We computed the mean nearest-neighbour distance and formation energy of 12 crystals of three elements with PBEsol in VASP. The values are listed below. The column with the mean atomic mass contains no calculated values. These follow from the formula of each crystal.

| crystal | mean nearest-neighbour distance (Å) | mean atomic mass (u) | formation energy (eV/atom) |
|---|---|---|---|
| PdIrRe6 (P-6m2) | 2.68 | 177 | -0.1605 |
| TlNiSb2 (P-4m2) | 2.56 | 127 | 0.1377 |
| Ta3Co7W3 (R3m) | 2.48 | 116 | -0.1865 |
| In3Sb2N (P3m1) | 2.50 | 100 | 0.2563 |
| Ge2TeS (P4/mmm) | 2.83 | 76 | -0.0761 |
| CaCo2As2 (I4/mmm) | 2.46 | 62 | -0.6543 |
| La2PdSi6 (Amm2) | 2.53 | 61 | -0.5356 |
| Y2GaP3 (P-6m2) | 2.72 | 57 | -0.8923 |
| Cu4OsN4 (P-43m) | 1.95 | 56 | 0.5738 |
| Si3Sn3P8 (Pm) | 2.32 | 49 | 0.1313 |
| AlBiH6 (Fm-3m) | 1.80 | 30 | 0.2859 |
| Mg4Zn3O7 (R-3m) | 2.11 | 29 | -2.2083 |

At the two ends of the range in mean nearest-neighbour distance are Ge2TeS, with 2.83 Å, and AlBiH6, with 1.80 Å. Looking down the table, one sees that the mean nearest-neighbour distance mostly follows the mean atomic mass: crystals with a higher mean atomic mass usually have a larger mean nearest-neighbour distance. The trend does not hold for Ta3Co7W3 and Y2GaP3. Although Ta3Co7W3 has the higher mean atomic mass of the two (116 u against 57 u), its mean nearest-neighbour distance is smaller than that of Y2GaP3 (2.48 Å against 2.72 Å).